I ran PET-OMAD-S calculations in UPET for 16 crystals that contain sulfur. The table gives their elastic constant C33, heat capacity at 300 K, mean nearest-neighbour distance and density.

| crystal | C33 (GPa) | isobaric heat capacity at 300 K (J/(K·mol of atoms)) | mean nearest-neighbour distance (Å) | density (g/cm³) |
|---|---|---|---|---|
| Zn2BeS3 (P3m1) | 162.60 | 21.42 | 2.20 | 3.7 |
| PdS (P4_2/mmc) | 227.96 | 22.18 | 2.31 | 6.3 |
| CaPbS2 (P4/mmm) | 137.15 | 24.39 | 2.89 | 5.3 |
| RbLiS (P4/nmm) | 38.48 | 23.70 | 2.78 | 3.0 |
| TiS (WC type) | 338.78 | 21.42 | 2.45 | 4.6 |
| BeHgS2 (R3m) | 160.97 | 21.59 | 2.19 | 5.9 |
| NiS (NiAs type) | 197.03 | 24.55 | 2.34 | 5.9 |
| Bi4S3 (R-3m) | 44.45 | 24.32 | 2.87 | 8.1 |
| CsYS2 (R-3m) | 89.10 | 23.81 | 2.91 | 4.3 |
| Al2S3 (R-3c) | 174.49 | 21.64 | 2.38 | 2.9 |
| Zn3Te2S (I-4m2) | 77.66 | 23.88 | 2.50 | 5.4 |
| CdZnS2 (P3m1) | 124.33 | 22.97 | 2.37 | 4.6 |
| KCu4S3 (P4/mmm) | 62.43 | 24.65 | 2.42 | 4.8 |
| ZnBeS2 (R3m) | 174.45 | 20.70 | 2.15 | 3.4 |
| BaS3 (P-42_1m) | 65.77 | 23.58 | 2.36 | 4.1 |
| SnPb2SeS2 (P-3m1) | 70.02 | 25.87 | 2.93 | 7.2 |

Crystals with a larger mean nearest-neighbour distance mostly have a higher heat capacity at 300 K as well. It is a tendency, not a strict rule. RbLiS and NiS go against this. RbLiS has the larger mean nearest-neighbour distance, 2.78 Å against 2.34 Å. Yet its heat capacity at 300 K is lower, 23.70 J/(K·mol of atoms) against 24.55 J/(K·mol of atoms). For heat capacity at 300 K, SnPb2SeS2 is at the top with 25.87 J/(K·mol of atoms). ZnBeS2 is at the bottom with 20.70 J/(K·mol of atoms). 3 crystals in the table contain beryllium. Their mean heat capacity at 300 K is 21.24 J/(K·mol of atoms), against 23.61 J/(K·mol of atoms) for the others.